Crystals of two elements: mean nearest-neighbour distance and density

I ran LDA calculations in Quantum ESPRESSO 7.5 for 9 crystals of two elements. The table gives their mean nearest-neighbour distance and density. Mean atomic mass needs no calculation here. The formula alone gives it.

\begin{tabular}{lrrrr}
\hline
crystal & structure & mean nearest-neighbour distance (Å) & mean atomic mass (u) & density (g/cm³) \\
\hline
BN & Fmm2 & 1.438 & 12.41 & 2.36 \\
TiH & P4\_2/mmc & 1.834 & 24.44 & 4.31 \\
TiC & P6\_3mc & 2.007 & 29.94 & 4.43 \\
CdP2 & I4\_122 & 2.321 & 58.12 & 4.59 \\
ZrO2 & P4\_2/nmc & 2.071 & 41.07 & 6.32 \\
AgSe & C2/c & 2.530 & 93.42 & 7.80 \\
Cu2Au & CdI2 type & 2.513 & 108.02 & 13.64 \\
Ta2C & CdI2 type & 2.166 & 124.64 & 15.48 \\
TaW2 & Fmmm & 2.709 & 182.88 & 19.12 \\
\hline
\end{tabular}

Crystals with a larger mean nearest-neighbour distance mostly have a higher mean atomic mass as well. It is a tendency, not a strict rule. Compare AgSe with Ta2C. AgSe has the larger mean nearest-neighbour distance of the two, 2.530 Å against 2.166 Å. Its mean atomic mass is still lower, 93.42 u against 124.64 u. TaW2 comes out with the largest mean nearest-neighbour distance, 2.709 Å. At the other end is BN, with 1.438 Å. With LDA, volumes usually come out slightly too small. The densities come out slightly too high as a result.